### Substitution energy and maximum gap near the Fermi level of copper-doped crystals

The substitution energy and maximum gap near the Fermi level of 8 copper-doped crystals were calculated with PBEsol. The program was Quantum ESPRESSO. The results are in the table.

```
crystal      crystal structure                                                                 defect  substitution energy (eV)  max. gap near the Fermi level (eV)
ZnCdTe2                   P3m1                                             Cu-doped, cell of 36 atoms                       1.0                               0.601
ZrHfO4                      Pc                                             Cu-doped, cell of 24 atoms                      11.6                               3.323
Mg2Zn4Se3S3               P3m1                                             Cu-doped, cell of 36 atoms                       1.8                               1.423
ZnPdP4                      Pc                                             Cu-doped, cell of 24 atoms                       1.4                               0.496
Cd2SeS                    P3m1                                             Cu-doped, cell of 36 atoms                       1.4                               0.443
MgZnO2                      Cm  Cu-doped, −1.5% biaxial strain in the (10-10) plane, cell of 36 atoms                       2.6                               0.881
Ca2ZnN2                 I4/mmm                                             Cu-doped, cell of 25 atoms                       0.7                               0.566
ScZnAlO4                   R3m                                             Cu-doped, cell of 28 atoms                       2.7                               2.274
```

Cu-doped ZrHfO4 has the largest maximum gap near the Fermi level in the table, 3.323 eV. The smallest maximum gap near the Fermi level belongs to Cu-doped Cd2SeS, with 0.443 eV. Sort the crystals by maximum gap near the Fermi level. The substitution energy then mostly grows as well. So a larger maximum gap near the Fermi level tends to mean a higher substitution energy. Compare Cu-doped Ca2ZnN2 and Cu-doped Cd2SeS. The maximum gap near the Fermi level is larger for Cu-doped Ca2ZnN2, 0.566 eV against 0.443 eV. Still, the substitution energy of Cu-doped Ca2ZnN2 is lower, 0.7 eV against 1.4 eV. We treat neutral defects only. Atoms are exchanged with the pure elements, and the energies are given on that basis.